Using UPET 0.3.1 at the PET-MAD-S 1.6 level, we calculated the transverse speed of sound, density and lattice parameter a of 19 crystals of space group Fm-3m that contain chlorine. The values are listed below.

```
crystal     transverse speed of sound (km/s)  density (g/cm³)   a (Å)
Li6CdCl8                                2.70             2.61  10.363
LuYCl6                                  2.49             2.77  10.450
Cs2NaScCl6                              2.19             3.14  10.494
K6CdCl8                                 2.14             2.17  12.449
Cs2NaAlCl6                              2.13             3.22  10.291
Cs2NaYCl6                               1.99             3.16  10.745
Cs2NaSbCl6                              1.89             3.30  10.783
Cs2AgAsCl6                              1.87             3.86  10.436
Cs2LiLaCl6                              1.81             3.37  10.713
Cs2NaLaCl6                              1.79             3.21  10.982
Cs2CdPbCl6                              1.70             4.07  10.921
Cs2CdHgCl6                              1.64             4.43  10.585
Cs2SnPbCl6                              1.60             3.76  11.239
K2PtCl6                                 1.58             3.42   9.806
Cs2LaAgCl6                              1.55             3.64  10.976
Rb2PtCl6                                1.42             3.84  10.004
Cs2WCl6                                 1.37             4.10  10.238
Cs2PtCl6                                1.31             4.05  10.337
Rb2WCl6                                 1.21             3.87   9.909
```

If the crystals are compared in pairs, the one with the higher density usually has the lower transverse speed of sound. The trend does not hold everywhere. Compare Cs2AgAsCl6 and K2PtCl6, with a density of 3.86 g/cm³ and 3.42 g/cm³ respectively. Although Cs2AgAsCl6 has the higher density, its transverse speed of sound of 1.87 km/s is higher than the 1.58 km/s found for K2PtCl6. Cs2CdPbCl6 likewise does not follow the trend when set against Cs2LaAgCl6. Its density is higher (4.07 g/cm³ versus 3.64 g/cm³), whereas its transverse speed of sound is higher (1.70 km/s versus 1.55 km/s). The 13 crystals that contain caesium have a mean density of 3.64 g/cm³, compared with 3.11 g/cm³ for the others. The density increases steadily along the series K2PtCl6 3.42 g/cm³, Rb2PtCl6 3.84 g/cm³, Cs2PtCl6 4.05 g/cm³, in which a single element is replaced by the next one down its group. Cs2AgAsCl6 and Rb2WCl6 have nearly the same density (3.86 g/cm³ and 3.87 g/cm³), but clearly different values of transverse speed of sound: 1.87 km/s and 1.21 km/s.